Calculations with PBEsol in VASP 6.6.1 gave the change in volume per atom and distance to the site's neighbours listed here. The table holds 13 point defects in crystals that contain cadmium.

\begin{tabular}{lrrrr}
\hline
crystal & crystal structure & defect & change in volume (\%) & mean distance to neighbours (Å) \\
\hline
TiCdH3F3 & Pmmm & 16.7\% O & -2.0 & 1.6745 \\
MgZn2Cd3O6 & P3m1 & 25\% Cu & -0.5 & 1.9896 \\
MgCd3Se2S2 & Cmm2 & Cu-doped, cell of 32 atoms & -1.7 & 2.3421 \\
Zn3Cd5Se4S4 & Cm & 20\% Ga & -0.8 & 2.4217 \\
CdHgTeS & Pmm2 & 12.5\% P & -2.3 & 2.4675 \\
Cd2Hg4Te3S3 & P3m1 & 25\% Ga & -1.7 & 2.5225 \\
MgCd5Te3Se3 & P3m1 & As-doped, cell of 36 atoms & -1.4 & 2.5706 \\
Cd2Hg3Te5 & R3m & 11.1\% Al & -0.3 & 2.6650 \\
CdHgS2 & Cm & 25\% Bi & 2.2 & 2.7420 \\
MgCd4Te4Se & Cm & 8.33\% Sb & -0.2 & 2.7483 \\
Cd3SeS2 & P3m1 & 25\% Cl & 1.1 & 2.7540 \\
Cd3Hg2Te3Se2 & R3m & In-doped, cell of 30 atoms & 0.8 & 2.8059 \\
Mg2CdSnSe4 & P4/mmm & 6.25\% Cl & 0.4 & 2.8886 \\
\hline
\end{tabular}

Distance to the site's neighbours and change in volume per atom tend to go together. Where the distance to the site's neighbours is larger, the change in volume per atom is usually larger too. Compare Cd2Hg4Te3S3 with 25% Ga with MgZn2Cd3O6 with 25% Cu. Cd2Hg4Te3S3 with 25% Ga has the larger distance to the site's neighbours: 2.5225 Å against 1.9896 Å. Its change in volume per atom is smaller, though: -1.7 % against -0.5 %. CdHgS2 with 25% Bi and MgCd4Te4Se with 8.33% Sb have nearly the same distance to the site's neighbours: 2.7420 Å and 2.7483 Å. Their change in volume per atom differs clearly: 2.2 % against -0.2 %.